For 12 films with (010) faces that contain antimony, the band gap and surface energy were calculated with LDA in GPAW. The results are given below.

```
crystal          crystal structure    film  band gap (eV)  surface energy (J/m²)
Al3GaSbAs3(010)                 Cm  10.2 Å          0.592                  0.807
SrLiSb(010)                   Pnma   7.1 Å          1.077                  0.773
Al3Sb2As(010)                 Imm2  19.0 Å          0.557                  0.717
ZnCdSb3I(010)                   Cc  15.0 Å          0.384                  0.664
Bi3SbTe5Se(010)                 Cm   8.6 Å          0.299                  0.504
Bi3SbTe4S2(010)                 Cm   8.4 Å          0.378                  0.501
InSb(010)                     Pmmn  17.5 Å          0.000                  0.481
CdSb(010)                     Pbca  12.2 Å          0.343                  0.466
BiSb3Te4S2(010)                 Cm   4.2 Å          1.027                  0.320
Sb4Te3Se3(010)                  Cm   4.1 Å          1.184                  0.316
LiSbSe2(010)                    Cm   5.6 Å          0.229                  0.257
Ge2Sb2Se5(010)                  Cm   5.6 Å          0.855                  0.217
```

The data give no clear connection between surface energy and band gap. The largest and smallest values of band gap are found for Sb4Te3Se3(010) (1.184 eV) and InSb(010) (0.000 eV) respectively.